**Crystals of space group P4/mmm compared by degree of spin polarisation near the Fermi level and density of states near the Fermi level**

For a first look at crystals of space group P4/mmm, the table shows the degree of spin polarisation near the Fermi level and density of states near the Fermi level of 7 of them, as calculated with PBE in ABINIT 10.8.3. Keep in mind that the structures were first relaxed with PBEsol, and only then were the values calculated with another method. The mean atomic mass in the table is not a result of the calculations. It follows directly from the chemical formula.

| crystal | degree of spin polarisation (%) | mean atomic mass (u) | DOS within 0.2 eV of the Fermi level (states/eV per atom) |
|---|---|---|---|
| Ti3Ag5 | 6.0 | 85.4 | 0.740 |
| Ti3Zn5 | 6.8 | 58.8 | 0.802 |
| CsVO2 | 68.3 | 54.0 | 0.875 |
| Al2CoRh | 25.2 | 54.0 | 0.346 |
| Ba2NbVO6 | 54.3 | 51.5 | 0.281 |
| CaFeO2 | 59.0 | 32.0 | 0.444 |
| KVO2 | 100.0 | 30.5 | 0.584 |

The mean atomic mass and the degree of spin polarisation near the Fermi level tend to move in opposite directions: where the mean atomic mass is higher, the degree of spin polarisation near the Fermi level is mostly lower. The trend is not followed by CsVO2 and Ba2NbVO6. The mean atomic mass of CsVO2 is higher (54.0 u, against 51.5 u for Ba2NbVO6), while the degree of spin polarisation near the Fermi level of CsVO2, at 68.3 %, is higher than the 54.3 % of Ba2NbVO6. The 4 crystals that contain oxygen have a mean degree of spin polarisation near the Fermi level of 70.4 %. For the others, the mean is 12.7 %. The degree of spin polarisation near the Fermi level runs from 6.0 % for Ti3Ag5 up to 100.0 % for KVO2.